With r2SCAN in VASP 6.6.1, we calculate the gap between filled and empty levels and maximum shift of a host atom of 12 point defects in crystals that contain germanium and list them below.

| crystal | crystal structure | defect | gap between filled and empty levels (eV) | max. shift of a host atom (Å) |
|---|---|---|---|---|
| Si5Ge4Sn3 | P3m1 | Si vacancy (site 2 of 5), cell of 35 atoms | 0.000 | 2.14 |
| GeC7 | P-43m | C-on-Ge antisite, cell of 64 atoms | 2.707 | 0.23 |
| GeSn3O8 | Immm | Ge-on-Sn antisite (site 2 of 2), cell of 24 atoms | 1.363 | 0.12 |
| GeSn2Te2Se | P3m1 | Se interstitial, cell of 25 atoms | 0.291 | 0.90 |
| Si7Ge | Pm | Ge-on-Si antisite (site 1 of 7), cell of 32 atoms | 0.490 | 0.04 |
| Si2GeSn | R3m | Ge interstitial, cell of 53 atoms | 0.000 | 0.09 |
| RuGe | CsCl type | Ru-on-Ge antisite, cell of 32 atoms | 0.000 | 0.06 |
| Mg8SiGe3 | Pm-3m | Ge interstitial, cell of 25 atoms | 0.000 | 0.05 |
| SiGe2SnO8 | Cmmm | O vacancy (next to 1 Ge, 1 Si and 1 Sn), cell of 23 atoms | 2.208 | 0.47 |
| GeO2 | P4_2/mnm | O interstitial, cell of 25 atoms | 2.451 | 0.80 |
| Si3Ge5Sn2 | Imm2 | Si vacancy (site 1 of 2), cell of 29 atoms | 0.000 | 0.46 |
| SiGe2Sn3N8 | Imm2 | Sn vacancy (4-fold site), cell of 27 atoms | 0.060 | 0.56 |

Here the gap between filled and empty levels gives no clear guide to the maximum shift of a host atom. Of all entries, the Si vacancy in Si5Ge4Sn3 shows the largest maximum shift of a host atom (2.14 Å), while the Ge-on-Si antisite in Si7Ge shows the smallest maximum shift of a host atom (0.04 Å).